Listed here are 16 films that contain lithium with their surface energy and work function, all calculated with r2SCAN using the unnamed code.

| crystal | crystal structure | film | surface energy (J/m²) | work function (eV) |
|---|---|---|---|---|
| Li2GaAu(110) | F-43m | 8.7 Å | 0.869 | 3.92 |
| CaLi2(10-10) | P6_3/mmc | 15.9 Å | 0.539 | 2.87 |
| Li2PtSb(110) | F-43m | 18.0 Å | 0.702 | 4.06 |
| LiAg(110) | CsCl type | 11.1 Å | 0.679 | 3.43 |
| LiNb2O5(010) | Pmmn | 6.1 Å | 1.064 | 2.95 |
| Na2LiRh3O6(010) | C2/m | 4.7 Å | 2.076 | 3.65 |
| Li2Mg4CoAu(11-20) | R-3m | 11.3 Å | 0.992 | 3.86 |
| LiNi2Sn(110) | Heusler | 8.5 Å | 1.069 | 4.22 |
| Li2Ga4PtRh(10-10) | R-3m | 5.0 Å | 1.021 | 3.82 |
| LiAl3(111) | Cu3Au type | 11.6 Å | 0.841 | 4.00 |
| Li7Sn2(100) | Cmmm | 9.7 Å | 0.547 | 2.78 |
| Li2AgGe(0001) | R-3m | 14.4 Å | 0.535 | 2.69 |
| Li2Mg(100) | Cmcm | 4.9 Å | 0.473 | 2.69 |
| LiAg3(10-11) | P6_3/mmc | 10.1 Å | 0.908 | 3.49 |
| LiGaAu(110) | half-Heusler | 6.4 Å | 0.666 | 3.61 |
| LiC6(10-10) | P6/mmm | 7.5 Å | 3.972 | 5.70 |

LiNb2O5(010) and LiNi2Sn(110) have nearly the same surface energy (1.064 J/m² and 1.069 J/m²) but clearly different work functions (2.95 eV and 4.22 eV). On the whole, a higher surface energy goes with a larger work function. One departure from the tendency involves LiNb2O5(010) and Li2PtSb(110). Although LiNb2O5(010) has the higher surface energy of the two, at 1.064 J/m² against 0.702 J/m², its work function of 2.95 eV is smaller than the 4.06 eV of Li2PtSb(110).